Using VASP 6.6.1 with r2SCAN, we calculated the maximum shift of a host atom, defect formation energy and maximum gap near the Fermi level of 11 point defects in crystals that contain phosphorus. The results are tabulated here.

```
crystal     crystal structure                                            defect  max. shift of a host atom (Å)  defect formation energy (eV)  max. gap near the Fermi level (eV)
Al6P5N                   P31m        Al vacancy (site 3 of 3), cell of 35 atoms                          0.997                           5.0                                 0.6
Al2InP3                  Pmm2         P vacancy (site 3 of 4), cell of 23 atoms                          0.807                           4.0                                 0.7
Al4CdP4Se                 R3m                 Al interstitial, cell of 41 atoms                          0.277                           3.7                                 0.6
Al4InAs2P3                R3m                 Al interstitial, cell of 31 atoms                          0.580                           3.5                                 0.6
Al2AsP                   P3m1  P-on-Al antisite (site 3 of 6), cell of 48 atoms                          0.059                           3.1                                 0.3
GaP                      R-3m                       P vacancy, cell of 27 atoms                          0.334                           3.0                                 0.7
ZnGeP2                  I-42d                 Cu interstitial, cell of 33 atoms                          0.087                           2.1                                 0.9
Al5InP6                  C222                 Cu interstitial, cell of 25 atoms                          0.065                           2.0                                 1.6
Na4HgP2                  R-3m       Na vacancy (10-fold site), cell of 27 atoms                          0.371                           2.0                                 1.2
Ga2AsP                    R3m                 Li interstitial, cell of 29 atoms                          0.064                           0.7                                 1.5
AlP               zinc blende                 Li interstitial, cell of 55 atoms                          0.065                           0.3                                 1.9
```

Crystals with a higher defect formation energy tend to have a larger maximum shift of a host atom as well. This does not hold for the P-on-Al antisite in Al2AsP and the Na vacancy in Na4HgP2: the P-on-Al antisite in Al2AsP has the higher defect formation energy (3.1 eV against 2.0 eV), but its maximum shift of a host atom is smaller (0.059 Å against 0.371 Å). Only neutral defects are treated, and each energy refers to exchange of atoms with the pure elements.